### Distance to the site's neighbours, substitution energy and change in volume per atom computed for a set of titanium-doped crystals that contain nitrogen

This table records the distance to the site's neighbours, substitution energy and change in volume per atom obtained for 11 titanium-doped crystals that contain nitrogen. All values were calculated with PET-MAD-S 1.6 in UPET 0.3.1.

```
crystal   crystal structure                                                                defect  mean distance to neighbours (Å)  substitution energy (eV)  change in volume (%)
Sc5AlN6                C2/m                                            Ti-doped, cell of 24 atoms                             2.14                     0.337                  -1.5
Sc4AlN5                I4/m                                            Ti-doped, cell of 30 atoms                             2.14                     0.399                  -1.1
ZrTaN2                P-6m2                                            Ti-doped, cell of 36 atoms                             2.24                     0.127                  -1.0
Ta3CN2                  R32                                            Ti-doped, cell of 24 atoms                             2.23                    -0.483                  -0.8
TaNb2VN4               Pmm2                                            Ti-doped, cell of 32 atoms                             2.18                    -1.037                  -0.8
ZrVN2                 P-3m1  Ti-doped, −4.5% biaxial strain in the (0001) plane, cell of 36 atoms                             2.22                    -1.065                  -0.7
Hf4CN3                Pm-3m                                            Ti-doped, cell of 32 atoms                             2.26                    -0.021                  -0.7
TaMo3N4               P-6m2                                            Ti-doped, cell of 32 atoms                             2.17                    -1.473                  -0.6
YInN2                P4/mmm                                            Ti-doped, cell of 32 atoms                             2.24                    -3.765                  -0.6
TaNb4N5               P-6m2                                            Ti-doped, cell of 40 atoms                             2.23                    -1.173                  -0.4
WMo3N4                P-3m1                                            Ti-doped, cell of 32 atoms                             2.20                    -3.388                  -0.2
```

Change in volume per atom and substitution energy tended to move in opposite directions: where the change in volume per atom was larger, the substitution energy was mostly lower. Ti-doped Hf4CN3 was an exception when compared with Ti-doped TaNb2VN4. Its change in volume per atom was larger, -0.7 % against -0.8 %, and yet its substitution energy was higher, -0.021 eV against -1.037 eV. Of all entries, the change in volume per atom of Ti-doped WMo3N4 was largest (-0.2 %), and that of Ti-doped Sc5AlN6 was smallest (-1.5 %). Only neutral defects were considered, with energies for atoms exchanged with the pure elements.